This table gathers 16 crystals that contain tantalum and gives the longitudinal speed of sound, mean nearest-neighbour distance, transverse speed of sound and Poisson's ratio of each, as PET-OMat-S predicts them in UPET.

```
crystal            longitudinal speed of sound (km/s)  mean nearest-neighbour distance (Å)  transverse speed of sound (km/s)  Poisson's ratio
TaNb (P4/nmm)                                   3.984                               2.8719                              1.10           0.4584
TiTaAg2 (P4/mmm)                                4.131                               2.8452                              1.99           0.3489
TaNb2 (Fmmm)                                    4.155                               2.8607                              1.12           0.4611
Ta8Ni3Pt (I4/m)                                 4.517                               2.5587                              2.25           0.3350
TaAl (P4/mmm)                                   4.668                               2.8242                              2.28           0.3438
Ta3W4Mo (Pm)                                    4.673                               2.6473                              2.36           0.3281
Ta2W3Mo (Cmm2)                                  4.715                               2.7512                              2.36           0.3321
Ta4V6SiPb (P-3m1)                               4.913                               2.6177                              2.47           0.3304
TaW2Mo (F-43m)                                  4.963                               2.7762                              2.55           0.3212
TaW6Mo (R-3m)                                   5.019                               2.7448                              2.66           0.3056
TaNbC (P-3m1)                                   5.593                               2.1941                              2.95           0.3072
HfTiTaAl9 (Fmm2)                                6.418                               2.7178                              3.92           0.2029
TaVO4 (Pmmm)                                    6.538                               1.9918                              3.35           0.3225
TiTaVC3 (P3m1)                                  7.795                               2.1531                              4.64           0.2249
TaNb7N8 (P-6m2)                                 7.918                               2.2207                              4.44           0.2712
TaNb2VN4 (P-6m2)                                7.986                               2.1861                              4.73           0.2299
```

Between TaVO4, at 1.9918 Å, and TaNb, at 2.8719 Å, lie the mean nearest-neighbour distances of all the other crystals. Where the mean nearest-neighbour distance is larger, the longitudinal speed of sound tends to be lower. Compare TaW2Mo with Ta8Ni3Pt. The mean nearest-neighbour distance is larger for TaW2Mo, 2.7762 Å against 2.5587 Å, and still the longitudinal speed of sound of TaW2Mo is higher: 4.963 km/s against 4.517 km/s. Compare TaNbC and TaNb7N8: almost equal in mean nearest-neighbour distance (2.1941 Å and 2.2207 Å), they part ways in longitudinal speed of sound (5.593 km/s and 7.918 km/s).